## Computed maximum shift of a host atom and maximum gap near the Fermi level for lithium interstitials

In a series of unnamed-code calculations with r2SCAN+D3(BJ), the maximum shift of a host atom and maximum gap near the Fermi level were determined for 9 lithium interstitials, and the table summarizes the outcome.

| crystal | crystal structure | defect | max. shift of a host atom (Å) | max. gap near the Fermi level (eV) |
|---|---|---|---|---|
| GaN | wurtzite | Li interstitial, +2% biaxial strain in the (0001) plane, cell of 37 atoms | 0.11 | 2.10 |
| Mg3Sb2 | P-3m1 | Li interstitial, cell of 46 atoms | 0.12 | 0.50 |
| In6Se5S | Cm | Li interstitial, cell of 37 atoms | 0.25 | 0.89 |
| MgCl2 | CdI2 type | Li interstitial, +1% biaxial strain in the (0001) plane, cell of 28 atoms | 0.28 | 5.97 |
| Bi2TeSe2 | R-3m | Li interstitial, cell of 36 atoms | 0.31 | 1.04 |
| LaGaSe2O | Pca2_1 | Li interstitial, cell of 41 atoms | 0.41 | 1.33 |
| LiTaO3 | R3c | Li interstitial, cell of 41 atoms | 0.45 | 4.08 |
| Ba2LaTaO6 | R-3 | Li interstitial, cell of 31 atoms | 0.53 | 4.26 |
| Cu2O | Pn-3m | Li interstitial, cell of 25 atoms | 0.90 | 0.56 |

The maximum gap near the Fermi level spans a range from 0.50 eV for the Li interstitial in Mg3Sb2 up to 5.97 eV for the Li interstitial in MgCl2. In the present set, the maximum shift of a host atom varies without any clear dependence on the maximum gap near the Fermi level. If only the 3 crystals that contain selenium are considered, the average maximum gap near the Fermi level is 1.09 eV, whereas the other crystals give an average of 2.91 eV.